Films that contain tellurium: electron affinity, minimum direct gap and ionisation energy

We compute the electron affinity, minimum direct gap and ionisation energy of 13 films that contain tellurium with PBE, using GPAW, and collect the results in the table.

```
crystal           crystal structure                    film  electron affinity (eV)  minimum direct gap (eV)  ionisation energy (eV)
GaInTe2(11-20)                 R-3m                   4.3 Å                    4.70                    0.603                     5.3
GaCuTeSe(010)                    Cc                  12.5 Å                    4.15                    0.785                     4.9
Hg5Te3Se2(100)                 Imm2                   4.6 Å                    3.99                    1.237                     5.2
Ga2SiTe(11-20)                 P3m1                   8.3 Å                    3.98                    0.958                     4.9
GeSnTeS(11-20)                  R3m                   8.3 Å                    3.92                    1.038                     4.8
Ge2SnTe2S(010)                   Cm                   4.2 Å                    3.85                    1.133                     4.9
In2Sb2Te5Se(010)                 Cm                   4.3 Å                    3.67                    1.653                     5.3
ZnTe(110)                         –  9 Å, Te at the surface                    3.50                    1.744                     5.2
AlAgTe2(11-20)                 R-3m                   4.1 Å                    3.39                    2.248                     5.6
ZnBeTeS(11-20)                  R3m                   7.8 Å                    3.36                    2.094                     5.3
Na4MgTe2Cl2(100)             I4/mmm                   8.8 Å                    3.09                    1.587                     4.3
Ca2TeSe(11-20)                 R-3m                   8.7 Å                    2.63                    1.953                     4.5
K2Te(111)              antifluorite                  14.3 Å                    1.45                    2.130                     3.5
```

The minimum direct gap ranges from 0.603 eV for GaInTe2(11-20) to 2.248 eV for AlAgTe2(11-20). A larger minimum direct gap tends to go with a smaller electron affinity in this set.

One exception involves AlAgTe2(11-20) and Ca2TeSe(11-20). The minimum direct gap of AlAgTe2(11-20) is larger (2.248 eV against 1.953 eV), but its electron affinity is larger (3.39 eV against 2.63 eV). A similar exception appears for Hg5Te3Se2(100) and GeSnTeS(11-20): the minimum direct gap of Hg5Te3Se2(100) is larger than that of GeSnTeS(11-20) (1.237 eV against 1.038 eV), but the electron affinity of Hg5Te3Se2(100) is larger (3.99 eV against 3.92 eV). The mean minimum direct gap reaches 0.782 eV among the 3 crystals that contain gallium and 1.682 eV among the rest. Compare ZnBeTeS(11-20) and K2Te(111): the minimum direct gap is almost equal (2.094 eV, 2.130 eV), whereas the electron affinity differs clearly (3.36 eV, 1.45 eV).